## Calculated transverse speed of sound and formation energy of crystals of space group Cm that contain nitrogen

For 18 crystals of space group Cm that contain nitrogen I calculated the transverse speed of sound and formation energy with PET-OMat-S, running the calculations in UPET 0.3.1. The table lists the results.

| crystal | transverse speed of sound (km/s) | formation energy (eV/atom) |
|---|---|---|
| Zr2Hf2NbN5 | 3.51 | -1.657 |
| Ta4Nb2N3 | 2.97 | -0.925 |
| Sc3Al2InN6 | 5.09 | -1.234 |
| YAlIn2N4 | 3.08 | -0.639 |
| Zr2Hf3C4N | 4.07 | -1.184 |
| Al3GaIn4N8 | 3.72 | -0.511 |
| Al3Ga2As2N3 | 2.61 | -0.539 |
| Y2Sc3AlN6 | 4.77 | -1.672 |
| NaLi3Ge8N12 | 4.22 | -0.347 |
| Y2Sc2InN5 | 4.31 | -1.403 |
| Zr3Hf2MoN6 | 3.78 | -1.519 |
| Zr3Hf2TiN4 | 2.81 | -1.426 |
| AlInB6N8 | 5.37 | -0.733 |
| ZrHf5CN5 | 3.43 | -1.704 |
| ZrTi6C2N5 | 5.49 | -1.529 |
| ScAlIn2N4 | 3.41 | -0.700 |
| Zr2Hf2CN3 | 3.79 | -1.640 |
| Ti2VCr2N5 | 4.59 | -1.099 |

Knowing the transverse speed of sound of a crystal in this table tells little about its formation energy.